Table of maximum gap near the Fermi level and change in volume per atom for point defects in crystals that contain molybdenum

Below are 12 point defects in crystals that contain molybdenum. The maximum gap near the Fermi level and change in volume per atom in the table come from rev-vdW-DF2 calculations run in Quantum ESPRESSO.

```
crystal    crystal structure                      defect  max. gap near the Fermi level (eV)  change in volume (%)
WMo3S8                  Pmm2   I-doped, cell of 24 atoms                               0.480                  3.43
W3MoSe8                P-6m2  Sb-doped, cell of 36 atoms                               0.744                  2.75
WMoSe2S2                P3m1  Sc-doped, cell of 24 atoms                               0.272                  1.91
MoS2                P6_3/mmc                      25% Cl                               0.255                  1.69
Mo2SeS3                P-6m2  Sb-doped, cell of 36 atoms                               0.433                  0.76
WMoTe3Se                P3m1  Nb-doped, cell of 24 atoms                               0.387                  0.39
WMoSeS3                 P3m1  Nb-doped, cell of 24 atoms                               0.587                  0.18
MoTe2               P6_3/mmc                     6.25% I                               0.551                 -0.31
Mo2Te3Se                Pmm2  Sb-doped, cell of 24 atoms                               0.337                 -0.75
WMoTeSe3                P3m1  Cr-doped, cell of 24 atoms                               0.384                 -0.85
Mo4Se7S                   Pm  Cl-doped, cell of 24 atoms                               0.597                 -0.89
WMoTe2Se2               P3m1                    12.5% As                               0.277                 -0.97
```

The change in volume per atom ranges from -0.97 % for WMoTe2Se2 with 12.5% As up to 3.43 % for I-doped WMo3S8. There is no clear trend between the maximum gap near the Fermi level and the change in volume per atom here. Sc-doped WMoSe2S2 and WMoTe2Se2 with 12.5% As have nearly the same maximum gap near the Fermi level (0.272 eV and 0.277 eV), but clearly different changes in volume per atom: 1.91 % and -0.97 %. For the 5 crystals that contain tellurium, the mean change in volume per atom comes to -0.50 %, compared with 1.40 % for all other entries.